HSE06@PBE calculations in GPAW 26.7.0 gave the minimum direct gaps listed here for 16 crystals that contain selenium. The geometries come from an earlier relaxation with PBE+D3(BJ). The mean atomic mass is not a calculated result but follows from the formula.

<table>
<tr><th>crystal</th><th>minimum direct gap (eV)</th><th>mean atomic mass (u)</th></tr>
<tr><td>BiSbTe2Se (P2_1/m)</td><td>0.599</td><td>132.98</td></tr>
<tr><td>WTeSe (R3m)</td><td>1.940</td><td>130.14</td></tr>
<tr><td>W2Se3S (P2_1/m)</td><td>1.611</td><td>106.11</td></tr>
<tr><td>Hf5Se8S2 (P3m1)</td><td>2.121</td><td>105.89</td></tr>
<tr><td>ZrHf2Se6 (P-3m1)</td><td>2.009</td><td>102.45</td></tr>
<tr><td>W4Se5S3 (P3m1)</td><td>1.549</td><td>102.20</td></tr>
<tr><td>In8TeSe6S (R3m)</td><td>0.903</td><td>97.00</td></tr>
<tr><td>WMo3Se8 (P-6m2)</td><td>1.988</td><td>91.95</td></tr>
<tr><td>In4Se3S (Pmn2_1)</td><td>1.115</td><td>91.03</td></tr>
<tr><td>SrSbSe3 (R-3)</td><td>2.281</td><td>89.26</td></tr>
<tr><td>W3SeS5 (Cm)</td><td>1.729</td><td>87.87</td></tr>
<tr><td>Sb4Se3S3 (Pmn2_1)</td><td>1.375</td><td>82.01</td></tr>
<tr><td>Ga8Te3Se3S2 (Cm)</td><td>1.278</td><td>77.60</td></tr>
<tr><td>SnSeS (Pm)</td><td>1.484</td><td>76.58</td></tr>
<tr><td>SnSeS (P2/m)</td><td>1.606</td><td>76.58</td></tr>
<tr><td>ZnBeTeSe (Pmm2)</td><td>2.170</td><td>70.24</td></tr>
</table>

The minimum direct gap ranges from 0.599 eV for BiSbTe2Se to 2.281 eV for SrSbSe3. In this table, minimum direct gap and mean atomic mass show no clear relation.